What follows is a table of lattice parameters a for 6 crystals of space group I4/mmm, computed with the unnamed code at the r2SCAN+rVV10 level. The mean atomic mass in the table is not a result of the calculations but follows directly from the chemical formula.

| crystal | mean atomic mass (u) | a (Å) |
|---|---|---|
| TiAl3 | 32.2 | 3.82 |
| Ba2HfO4 | 73.9 | 4.15 |
| LaC2 | 54.3 | 3.94 |
| NbAl3 | 43.5 | 3.83 |
| ZrH2 | 31.1 | 3.52 |
| Sr2Sb | 99.0 | 5.01 |

The lattice parameter a is largest for Sr2Sb, with 5.01 Å, and smallest for ZrH2, with 3.52 Å. Ranking the crystals by mean atomic mass gives exactly the same order as ranking them by lattice parameter a, with no exceptions.